# Calculated mean nearest-neighbour distance and band gap for crystals that contain selenium

We look at 8 crystals that contain selenium. Their mean nearest-neighbour distance and band gap were calculated with r2SCAN. The code was VASP.

```
crystal,mean nearest-neighbour distance (Å),band gap (eV)
Na2SeO4 (Fddd),1.845,4.28
SrAl2Se4 (Cccm),2.514,3.68
Pb2TeSe (P3m1),3.008,1.32
Cd2HgTe2Se (Imm2),2.762,0.43
TiSe2 (rutile),2.494,0.00
GaIn2Se3 (Immm),2.839,0.00
GeSe2 (Pbcn),2.494,0.00
Sn2SeS (P4/mmm),2.956,0.00
```

In this table, band gap and mean nearest-neighbour distance show no clear relation.